Maximum gap near the Fermi level and maximum atomic spin moment across a set of germanium vacancies

The 13 germanium vacancies in the following table are characterised by their maximum gap near the Fermi level and maximum atomic spin moment, each value being the result of a calculation with r2SCAN in VASP.

```
crystal,crystal structure,defect,max. gap near the Fermi level (eV),max. spin moment of an atom (μB)
K2GeAs2,Ibam,"Ge vacancy, cell of 29 atoms",0.42,0.4
Ge2SnN4,P2_1/m,"Ge vacancy (site 1 of 2), cell of 27 atoms",0.46,0.6
SiGe5N8,Pm,"Ge vacancy (site 3 of 5), cell of 27 atoms",1.33,0.7
GeSnO4,Pnc2,"Ge vacancy, cell of 23 atoms",1.44,0.7
Cd2GeSnO6,R3,"Ge vacancy, cell of 39 atoms",1.64,0.5
MgZnGe4O10,Amm2,"Ge vacancy (site 2 of 2), cell of 47 atoms",1.77,0.9
SiGe2SnO8,P2,"Ge vacancy (site 2 of 2), cell of 23 atoms",1.82,0.7
LiGe2N3,Cmc2_1,"Ge vacancy, cell of 35 atoms",1.84,1.1
GeO2,P4_2/mnm,"Ge vacancy, cell of 47 atoms",2.24,0.4
LaYGeO5,Pc,"Ge vacancy (site 1 of 2), cell of 31 atoms",2.33,0.6
Si3Ge3N8,Cc,"Ge vacancy (site 1 of 3), cell of 27 atoms",2.64,0.7
HfGeO4,I4_1/a,"Ge vacancy, cell of 23 atoms",3.26,0.7
SiGeO4,P-42_1m,"Ge vacancy, cell of 23 atoms",3.43,0.5
```

In this table the maximum atomic spin moment does not follow the maximum gap near the Fermi level in any evident manner. Grouping the crystals shows a mean maximum gap near the Fermi level of 2.24 eV for the 8 that contain oxygen, set against 1.34 eV for all the others.